The entries of the following table give the band gaps of 8 crystals that contain oxygen, as computed with r2SCAN in VASP 6.6.1. The crystal structures were not relaxed with the method used for the properties but, in a preceding step, with PBE. The mean atomic mass given in the table is not a calculated result but follows directly from the chemical formula.

```
crystal,band gap (eV),mean atomic mass (u)
TiTa2NbO8 (C2/m),0.0,52.6
ScRuBi2O6 (R3),0.0,66.0
Al4AsPO3 (P-6m2),0.0,29.1
Li4Te6CO (P-62m),0.0,68.4
TaNbO5 (Pmn2_1),2.6,50.6
La2ScAlO6 (P4/mmm),3.4,44.6
SnSiO4 (C222_1),3.5,35.1
Si3SnO8 (C2/m),3.8,27.6
```

In these crystals, a higher mean atomic mass generally goes along with a smaller band gap. Comparing TaNbO5 with Al4AsPO3 shows a departure from the tendency: TaNbO5 has the higher mean atomic mass (50.6 u versus 29.1 u) but the larger band gap (2.6 eV versus 0.0 eV). Calculations of this kind do not show whether all of these crystals can actually be made, and some of them exist only on paper.